## Crystals that contain scandium: calculated volume per atom and density

This table gathers calculated values of volume per atom and density for 9 crystals that contain scandium. The calculations used PBE and were run in VASP. Unlike the other columns, the mean atomic mass follows from the composition.

| crystal | structure | volume per atom (Å³) | density (g/cm³) | mean atomic mass (u) |
|---|---|---|---|---|
| Sc3B2N | I4/mmm | 16.70 | 2.825 | 28.42 |
| Sc2Cu3 | P-3m1 | 18.84 | 4.945 | 56.11 |
| Sc3Ga2As | P4/mmm | 19.20 | 5.034 | 58.21 |
| ScGa5S | F-43m | 32.27 | 3.129 | 60.80 |
| ScHfS3 | P4mm | 25.43 | 4.174 | 63.93 |
| ScB2Sb3 | P4mm | 19.53 | 6.121 | 71.98 |
| ScSiTe3 | P4mm | 32.73 | 4.625 | 91.17 |
| Sc2Ta3O | P6/mmm | 21.45 | 8.371 | 108.13 |
| ScSbTe4 | F-43m | 29.34 | 6.387 | 112.85 |

Among these crystals, ScSiTe3 has the largest volume per atom (32.73 Å³) and Sc3B2N the smallest (16.70 Å³). The mean atomic mass and the volume per atom broadly rise together: where the mean atomic mass is higher, the volume per atom is mostly larger. The trend does not hold for Sc2Ta3O and ScGa5S. Although Sc2Ta3O has the higher mean atomic mass (108.13 u versus 60.80 u), its volume per atom of 21.45 Å³ is smaller than the 32.27 Å³ of ScGa5S.